Defect formation energy, maximum shift of a host atom and maximum gap near the Fermi level across a set of point defects in crystals that contain oxygen

We calculated the defect formation energy, maximum shift of a host atom and maximum gap near the Fermi level of 8 point defects in crystals that contain oxygen with r2SCAN+D3(BJ)-ATM, using the unnamed plane-wave code. The results are shown in the table below.

```
crystal   crystal structure                                             defect  defect formation energy (eV)  max. shift of a host atom (Å)  max. gap near the Fermi level (eV)
ScAl3O6                  R3  Sc-on-Al antisite (site 1 of 3), cell of 40 atoms                          −0.5                          0.149                               5.500
Na6S5O                 P31m          S vacancy (site 2 of 3), cell of 35 atoms                           0.5                          1.180                               1.624
In2O3                  R-3c                   H interstitial, cell of 41 atoms                           1.0                          0.284                               1.738
InHO2                Pmn2_1                   F interstitial, cell of 33 atoms                           1.0                          0.492                               1.706
ZnSn3O4                 P-1         Sn vacancy (site 2 of 3), cell of 31 atoms                           2.5                          0.501                               1.340
Ba2CuO2F               R-3m                       Ba vacancy, cell of 41 atoms                           6.7                          0.361                               2.623
MgSiO3                  R3c                       Mg vacancy, cell of 39 atoms                           9.1                          0.160                               6.104
ZrO2                 P2_1/c                  Zr interstitial, cell of 25 atoms                          15.7                          0.649                               2.707
```

Of all the crystals in the table, the Mg vacancy in MgSiO3 has the largest maximum gap near the Fermi level, at 6.104 eV, and the Sn vacancy in ZnSn3O4 has the smallest maximum gap near the Fermi level, at 1.340 eV. As a rule, crystals with a larger maximum shift of a host atom have a smaller maximum gap near the Fermi level, though the rule does not hold in every case. We can see an exception when we compare the Zr interstitial in ZrO2 with the H interstitial in In2O3. The Zr interstitial in ZrO2 has the larger maximum shift of a host atom (0.649 Å against 0.284 Å), and yet its maximum gap near the Fermi level of 2.707 eV is larger than the 1.738 eV of the H interstitial in In2O3. All defects in this section are neutral. Their energies refer to atoms being exchanged with the pure elements.